### Table of minimum direct gap and electron affinity for films that contain oxygen

For 19 films that contain oxygen, the minimum direct gap and electron affinity were calculated with PBE, using VASP. The results are given in the table below. The geometries used here come from a relaxation carried out beforehand with PBEsol.

```json
[
  {"crystal": "BeO(110)", "crystal structure": "P4_2/mnm", "film": "14.7 Å", "minimum direct gap (eV)": 5.47, "electron affinity (eV)": 1.7},
  {"crystal": "SiO2(110)", "crystal structure": "C222_1", "film": "4.3 Å", "minimum direct gap (eV)": 5.45, "electron affinity (eV)": 2.9},
  {"crystal": "AlHO2(010)", "crystal structure": "Pnma", "film": "5.7 Å", "minimum direct gap (eV)": 4.45, "electron affinity (eV)": 2.8},
  {"crystal": "Sc2O3(0001)", "crystal structure": "P-3m1", "film": "11.1 Å", "minimum direct gap (eV)": 4.04, "electron affinity (eV)": 3.1},
  {"crystal": "ZrHfO4(010)", "crystal structure": "Pc", "film": "15.7 Å", "minimum direct gap (eV)": 3.78, "electron affinity (eV)": 3.5},
  {"crystal": "ZrO2(110)", "crystal structure": "I4_1/amd", "film": "7.1 Å", "minimum direct gap (eV)": 3.27, "electron affinity (eV)": 2.6},
  {"crystal": "ZrTiO4(001)", "crystal structure": "I4_1/a", "film": "7.8 Å", "minimum direct gap (eV)": 3.20, "electron affinity (eV)": 4.3},
  {"crystal": "TiO2(110)", "crystal structure": "C2/m", "film": "10.7 Å", "minimum direct gap (eV)": 2.79, "electron affinity (eV)": 4.5},
  {"crystal": "AlInO3(100)", "crystal structure": "C2/m", "film": "6.3 Å", "minimum direct gap (eV)": 2.72, "electron affinity (eV)": 4.1},
  {"crystal": "LiGaO2(11-20)", "crystal structure": "R-3m", "film": "5.8 Å", "minimum direct gap (eV)": 2.56, "electron affinity (eV)": 3.4},
  {"crystal": "NaNbO3(11-20)", "crystal structure": "R3c", "film": "11.0 Å", "minimum direct gap (eV)": 2.54, "electron affinity (eV)": 3.9},
  {"crystal": "HfO2(001)", "crystal structure": "rutile", "film": "4.8 Å", "minimum direct gap (eV)": 2.53, "electron affinity (eV)": 2.2},
  {"crystal": "TaNbO5(010)", "crystal structure": "Cm", "film": "9.6 Å", "minimum direct gap (eV)": 2.14, "electron affinity (eV)": 4.0},
  {"crystal": "HfSnO4(010)", "crystal structure": "Cmmm", "film": "13.7 Å", "minimum direct gap (eV)": 1.92, "electron affinity (eV)": 5.5},
  {"crystal": "GeO2(101)", "crystal structure": "rutile", "film": "7.3 Å", "minimum direct gap (eV)": 1.82, "electron affinity (eV)": 5.5},
  {"crystal": "Al2GaInO6(10-10)", "crystal structure": "P-3m1", "film": "11.0 Å", "minimum direct gap (eV)": 1.72, "electron affinity (eV)": 4.2},
  {"crystal": "In2O3(0001)", "crystal structure": "R-3c", "film": "7.3 Å", "minimum direct gap (eV)": 1.68, "electron affinity (eV)": 5.0},
  {"crystal": "CdSnO3(0001)", "crystal structure": "R-3", "film": "20.0 Å", "minimum direct gap (eV)": 1.43, "electron affinity (eV)": 4.9},
  {"crystal": "ZnO(10-10)", "crystal structure": "wurtzite", "film": "11.2 Å", "minimum direct gap (eV)": 0.91, "electron affinity (eV)": 4.9}
]
```

Crystals with a larger minimum direct gap tend to have a smaller electron affinity. The tendency does not hold for every pair. For ZrHfO4(010), the minimum direct gap is larger than for HfO2(001) (3.78 eV and 2.53 eV), but the electron affinity is larger (3.5 eV and 2.2 eV). For NaNbO3(11-20) and HfO2(001), the minimum direct gap is nearly equal (2.54 eV and 2.53 eV), while the electron affinity differs markedly (3.9 eV and 2.2 eV).